The density, mean nearest-neighbour distance and band gap of crystals that contain oxygen compared

In the table that follows, each of 7 crystals that contain oxygen is listed with its density, mean nearest-neighbour distance and band gap, as calculated in VASP 6.6.1 with rev-vdW-DF2.

```json
[
  {"crystal": "ReWO6 (Pmma)", "density (g/cm³)": 7.7, "mean nearest-neighbour distance (Å)": 1.8209, "band gap (eV)": 0.000},
  {"crystal": "CoCuO4 (Amm2)", "density (g/cm³)": 5.7, "mean nearest-neighbour distance (Å)": 1.8889, "band gap (eV)": 0.000},
  {"crystal": "Cr2SCl2O (Pmm2)", "density (g/cm³)": 3.4, "mean nearest-neighbour distance (Å)": 2.2270, "band gap (eV)": 0.270},
  {"crystal": "ZnCdPb2O4 (P4mm)", "density (g/cm³)": 8.3, "mean nearest-neighbour distance (Å)": 2.1950, "band gap (eV)": 0.976},
  {"crystal": "CdMoSeO6 (P-42_1m)", "density (g/cm³)": 5.2, "mean nearest-neighbour distance (Å)": 1.8193, "band gap (eV)": 2.918},
  {"crystal": "Si3SnO8 (C2/m)", "density (g/cm³)": 5.1, "mean nearest-neighbour distance (Å)": 1.8155, "band gap (eV)": 3.234},
  {"crystal": "LaYO3 (P3m1)", "density (g/cm³)": 6.1, "mean nearest-neighbour distance (Å)": 2.3246, "band gap (eV)": 3.991}
]
```

The density does not follow the band gap in any obvious way here.